## Crystals that contain platinum: calculated density of states near the Fermi level, Fermi velocity and c-axis phonon-limited resistivity at 300 K

The following table summarises calculated density of states near the Fermi level, Fermi velocity and c-axis phonon-limited resistivity at 300 K for 16 crystals that contain platinum, obtained with r2SCAN in the unnamed code.

\begin{tabular}{lrrrr}
\hline
crystal & structure & DOS within 0.2 eV of the Fermi level (states/eV per atom) & mean Fermi velocity (×10⁵ m/s) & c-axis phonon-limited resistivity at 300 K (μΩ cm) \\
\hline
Pt2Rh & I4/mmm & 1.8 & 3.713 & 12.0 \\
PdPt3 & I4/mmm & 1.8 & 3.227 & 17.9 \\
PtRh3 & I4/mmm & 1.4 & 4.196 & 6.8 \\
PtIr & R-3m & 1.3 & 5.076 & 7.8 \\
CuPt2 & CdI2 type & 0.9 & 4.899 & 7.6 \\
NbPtIrRu & P4mm & 0.7 & 4.357 & 42.6 \\
NbPtRh2 & P4/mmm & 0.7 & 3.832 & 18.5 \\
Pt3Re & I4/mmm & 0.6 & 5.466 & 22.3 \\
TaAlCoPt & P4mm & 0.5 & 3.774 & 12.4 \\
AgPt & WC type & 0.4 & 9.195 & 4.6 \\
MgNbPt2 & P4/mmm & 0.4 & 6.230 & 8.1 \\
Au3Pt & P-6m2 & 0.4 & 9.673 & 5.7 \\
TiAl2Pt & P4/mmm & 0.3 & 4.197 & 18.7 \\
Pt2Sn & I4/mmm & 0.3 & 10.907 & 3.6 \\
CdPt & P4/mmm & 0.3 & 10.664 & 2.7 \\
Pt2Ge & I4/mmm & 0.3 & 10.898 & 4.5 \\
\hline
\end{tabular}

The c-axis phonon-limited resistivity at 300 K ranges from 2.7 μΩ cm for CdPt to 42.6 μΩ cm for NbPtIrRu. The c-axis phonon-limited resistivity at 300 K and the Fermi velocity broadly move in opposite directions. Where the c-axis phonon-limited resistivity at 300 K is higher, the Fermi velocity is usually lower. A counterexample is provided by NbPtIrRu, whose c-axis phonon-limited resistivity at 300 K of 42.6 μΩ cm is higher than the 12.0 μΩ cm of Pt2Rh, while its Fermi velocity of 4.357 ×10⁵ m/s is higher than that of Pt2Rh, which is 3.713 ×10⁵ m/s. For the 3 crystals that contain niobium, the c-axis phonon-limited resistivity at 300 K averages 23.1 μΩ cm. The remaining entries average 9.7 μΩ cm.